## Elastic constant C13, elastic constant C44 and elastic constant C12 for a set of crystals of two elements

For 9 crystals of two elements, the table gives the elastic constant C13, elastic constant C44 and elastic constant C12. The calculations used PBEsol as implemented in GPAW.

| crystal | structure | C13 (GPa) | C44 (GPa) | C12 (GPa) |
|---|---|---|---|---|
| BaSi2 | P-3m1 | 35.1 | 52.08 | 38.0 |
| HgPd | P4/mmm | 137.5 | 63.62 | 114.5 |
| ZnNi | P4/mmm | 158.6 | 123.54 | 101.5 |
| CuCl | wurtzite | 53.6 | 9.64 | 54.2 |
| MoB2 | P6/mmm | 244.0 | 164.52 | 140.3 |
| HgTe | P3_121 | 26.5 | 18.51 | 17.1 |
| SrPb2 | CdI2 type | 24.9 | 22.34 | 25.3 |
| NbMo2 | P-3m1 | 191.5 | 124.39 | 170.6 |
| Hg2Ir | P4/mmm | 102.4 | 70.21 | 38.3 |

Where the elastic constant C44 is higher, the elastic constant C13 is usually higher too. An exception is SrPb2. Its elastic constant C44 is higher than that of CuCl (22.34 GPa against 9.64 GPa), but its elastic constant C13 is lower: 24.9 GPa against 53.6 GPa. The elastic constant C44 ranges from 9.64 GPa for CuCl to 164.52 GPa for MoB2.